# Selected crystals that contain oxygen: calculated c/a ratio and band gap

The 7 crystals that contain oxygen below are listed with their c/a ratio and band gap, computed by r2SCAN+rVV10 in the unnamed code.

| crystal | structure | c/a | band gap (eV) |
|---|---|---|---|
| SiO2 | CdI2 type | 1.70 | 7.21 |
| HfO2 | CdI2 type | 1.41 | 4.92 |
| CeO2 | CdI2 type | 1.23 | 2.52 |
| Li2O | P-3m1 | 1.25 | 2.40 |
| Ba2TiO4 | P4/mmm | 2.17 | 2.36 |
| PbO2 | CdI2 type | 1.29 | 0.52 |
| SnO | litharge | 1.26 | 0.00 |

The data show no systematic dependence of c/a ratio on band gap. The c/a ratio is largest for Ba2TiO4 and smallest for CeO2, at 2.17 and 1.23 respectively.